**Mean nearest-neighbour distance and work function of films with (111) faces, calculated values**

Using VASP at the PBEsol level, I obtained the mean nearest-neighbour distance and work function of 7 films with (111) faces, as listed below.

| crystal | crystal structure | film | mean nearest-neighbour distance (Å) | work function (eV) |
|---|---|---|---|---|
| LiZn(111) | Fd-3m | 7.0 Å | 2.5407 | 2.9 |
| Cr7Mo2(111) | – | 7 Å, Mo at the surface | 2.3981 | 3.7 |
| Mn2Fe13(111) | – | 12 Å, Mn at the surface | 2.3520 | 4.0 |
| Be2B(111) | antifluorite | 15.8 Å | 1.9454 | 4.2 |
| Zr(111) | fcc | 5.1 Å | 2.9561 | 4.2 |
| Ni2Si(111) | antifluorite | 9.1 Å | 2.2446 | 4.7 |
| Au(111) | – | 12 Å, Au at the surface | 2.8843 | 5.3 |

In this table Zr(111) has the largest mean nearest-neighbour distance, 2.9561 Å, and Be2B(111) the smallest, 1.9454 Å. The mean nearest-neighbour distance and the work function do not appear to be related in any clear way here.